## Table of outward shift of the neighbours and defect formation energy for barium vacancies

Below are the outward shift of the neighbours and defect formation energy of 15 barium vacancies, all computed with MACE-MPA-0 using MACE 0.3.16.

| crystal | crystal structure | defect | mean outward shift of neighbours (Å) | defect formation energy (eV) |
|---|---|---|---|---|
| BaSr3 | Fm-3m | Ba vacancy, cell of 31 atoms | −0.163 | 0.78 |
| BaLi4P2 | I4_1/amd | Ba vacancy, cell of 27 atoms | −0.081 | 3.53 |
| BaLi2Si | Pmmn | Ba vacancy, cell of 31 atoms | −0.028 | 1.87 |
| BaCl2 | Pnma | Ba vacancy, cell of 23 atoms | −0.023 | 0.42 |
| BaNiRuAs2 | I-4m2 | Ba vacancy, cell of 24 atoms | −0.001 | 2.43 |
| Ba3P4 | Fdd2 | Ba vacancy (site 2 of 2), cell of 27 atoms | 0.026 | 0.69 |
| Ba3ZrTi2O9 | P-3m1 | Ba vacancy (site 2 of 2), cell of 29 atoms | 0.027 | 7.87 |
| Ba2TiTaO6 | P4/mmm | Ba vacancy, cell of 29 atoms | 0.029 | 2.22 |
| Ba2TiNbO6 | P4/mmm | Ba vacancy, cell of 29 atoms | 0.043 | 2.90 |
| Ba2HfTiO6 | Amm2 | Ba vacancy, cell of 29 atoms | 0.070 | 8.06 |
| BaZrO3 | I4/mcm | Ba vacancy, cell of 29 atoms | 0.092 | 7.96 |
| BaSrTiO4 | I4mm | Ba vacancy, cell of 34 atoms | 0.095 | 6.61 |
| Ba2ZrSnO6 | P4/mmm | Ba vacancy, cell of 29 atoms | 0.123 | 7.90 |
| Ba2CuTeO2 | P4/mmm | Ba vacancy, cell of 23 atoms | 0.136 | 5.13 |
| BaSrCl4 | P4/mmm | Ba vacancy, cell of 23 atoms | 0.265 | 9.43 |

The outward shift of the neighbours ranges from −0.163 Å for the Ba vacancy in BaSr3 to 0.265 Å for the Ba vacancy in BaSrCl4. On the whole, the defect formation energy is higher where the outward shift of the neighbours is larger. One exception is the Ba vacancy in Ba3P4 compared with the Ba vacancy in BaLi4P2: a larger outward shift of the neighbours (0.026 Å against −0.081 Å), but a lower defect formation energy (0.69 eV against 3.53 eV).

The energies given are for neutral defects whose atoms are exchanged with the pure elements.